This memo reports the maximum shift of a host atom, defect formation energy and outward shift of the neighbours of 6 point defects in crystals that contain sulfur. All values were calculated with PBEsol using GPAW 26.7.0.

| crystal | crystal structure | defect | max. shift of a host atom (Å) | defect formation energy (eV) | mean outward shift of neighbours (Å) |
|---|---|---|---|---|---|
| SnSb2Te2S2 | – | Sb vacancy (next to 3 S and 3 Te), sheet, cell of 27 atoms | 0.3 | 1.023 | 0.00 |
| PdSeS | P2_1/c | S vacancy, cell of 23 atoms | 0.5 | 2.205 | -0.01 |
| Ga2SeS | – | S-on-Se antisite, sheet, cell of 36 atoms | 0.0 | -0.265 | -0.02 |
| LiGa2CuS4 | I-42m | Cu-on-Li antisite, cell of 32 atoms | 0.1 | 1.647 | -0.08 |
| Zn3CdSe2S2 | Cmm2 | S vacancy, cell of 31 atoms | 0.9 | 3.175 | -0.17 |
| Zn3SeS2 | I-4m2 | Se vacancy, −1.5% biaxial strain in the (001) plane, cell of 29 atoms | 0.7 | 3.177 | -0.24 |

The outward shift of the neighbours ranges from -0.24 Å for the Se vacancy in Zn3SeS2 to 0.00 Å for the Sb vacancy in SnSb2Te2S2. In general, crystals with a larger outward shift of the neighbours have a lower defect formation energy, although the relation is not strict. The tendency is not followed by the Sb vacancy in SnSb2Te2S2 and the S-on-Se antisite in Ga2SeS. Here the Sb vacancy in SnSb2Te2S2 has the larger outward shift of the neighbours, 0.00 Å compared with -0.02 Å, while its defect formation energy of 1.023 eV is higher than the value of -0.265 eV for the S-on-Se antisite in Ga2SeS. The defects are neutral, and their energies refer to atoms exchanged with the pure elements.